Crystals of space group I4/mmm compared by density of states near the Fermi level, formation energy and volume per atom

For 11 crystals of space group I4/mmm we calculated the density of states near the Fermi level, formation energy and volume per atom with LDA, running SIESTA 5.4.2, and the results are summarised below. The mean atomic mass column is derived from the formula and is not a result of the runs.

```
crystal     mean atomic mass (u)  DOS within 0.2 eV of the Fermi level (states/eV per atom)  formation energy (eV/atom)  volume per atom (Å³)
BaMnPb2                   151.67                                                        0.8                      0.0043                  29.8
ZnBi2                     161.11                                                        0.5                      0.2201                  25.3
TlCu2S2                    79.12                                                        0.5                     −0.3407                  17.7
CuPb2Cl2O2                 82.98                                                        0.2                     −1.2474                  17.2
Ti2Cd                      69.38                                                        0.7                     −0.1212                  17.0
Zn2Cu3S5                   48.17                                                        0.4                     −0.3976                  14.4
LiPt8                     174.18                                                        1.0                     −0.1779                  14.2
V2Al                       42.96                                                        0.9                     −0.1824                  13.5
Hf4CN2                    107.71                                                        0.5                     −1.7214                  13.0
Nb4CN2                     58.81                                                        0.5                     −1.2542                  11.8
HfNb2O6                    51.14                                                        0.9                     −3.2215                  10.1
```

The largest volume per atom belongs to BaMnPb2 (29.8 Å³), the smallest volume per atom to HfNb2O6 (10.1 Å³). Crystals with a higher formation energy tend to have a larger volume per atom as well. Not every pair fits. LiPt8 has a formation energy of −0.1779 eV/atom and CuPb2Cl2O2 one of −1.2474 eV/atom, yet the volume per atom of LiPt8 (14.2 Å³) is smaller than that of CuPb2Cl2O2 (17.2 Å³). LDA typically underestimates volumes slightly, and the densities are correspondingly a little too high.